For 16 crystals that contain hafnium, band gaps were calculated with WC, using SIESTA 5.4.2. The results are tabulated below. All structures were relaxed with PBE before these calculations. The mean atomic mass column comes from the chemical formula, not from the calculations.

```
crystal,structure,mean atomic mass (u),band gap (eV)
SrCaHfTiO6,F-43m,45,2.42
HfGeO4,I4_1/a,53,3.81
ZrHfO4,Pban,56,4.15
ZrHfO4,Cmmm,56,3.40
Ba2HfTiO6,Fm-3m,60,2.30
Ba2HfTiO6,P4mm,60,2.32
ZrHf3O8,Amm2,63,4.27
ZrHf2MoSi8,C222,64,0.00
HfO2,Pca2_1,70,4.20
Zr2Hf2C3N,R-3m,74,0.00
Hf2TiN3,C2/c,74,0.00
Hf2TiN3,Immm,74,0.00
Hf4Ti4Si5,Cmmm,80,0.00
Hf5C5O2,C2/m,82,0.00
HfTiNi2Sn2,Pmn2_1,97,0.44
HfPd4Si,Pmmn,105,0.00
```

Crystals with a larger band gap mostly have a lower mean atomic mass. An exception: ZrHf3O8 has a larger band gap than SrCaHfTiO6 (4.27 eV, 2.42 eV), while its mean atomic mass of 63 u is higher than the 45 u of SrCaHfTiO6. Averaged over the 9 crystals that contain oxygen, band gap is 2.99 eV. Over the remaining crystals it is 0.06 eV. As usual for WC, the band gaps here are likely smaller than measured ones. Calculations of this kind leave open whether each crystal can be made. Some of them exist only on paper.